The numbers below are calculated, not measured: density, minimum direct gap and formation energy for 8 crystals that contain oxygen, obtained with rev-vdW-DF2 in VASP.

```
crystal,structure,density (g/cm³),minimum direct gap (eV),formation energy (eV/atom)
NiO2,P-3m1,5.1,0.96,-0.86
PbO,wurtzite,8.6,2.04,-1.07
Cd3SO6,P2_1/m,5.9,0.21,-1.30
HgWSO6,P-42_1m,6.8,1.80,-1.33
MgPb3O4,P4mm,7.9,1.95,-1.53
WMo3O12,Cm,5.4,2.47,-2.12
B2O3,R-3c,2.3,5.00,-2.49
MgZrO3,P4mm,3.8,2.56,-2.99
```

As a rough rule, crystals with a higher formation energy here tend to have a smaller minimum direct gap, though not in every case. For PbO and HgWSO6, the formation energy is −1.07 eV/atom and −1.33 eV/atom, and the minimum direct gap is 2.04 eV and 1.80 eV. Here the crystal with the higher formation energy has the larger minimum direct gap, against the tendency. In this set, NiO2 has the highest formation energy, −0.86 eV/atom, and MgZrO3 the lowest, −2.99 eV/atom.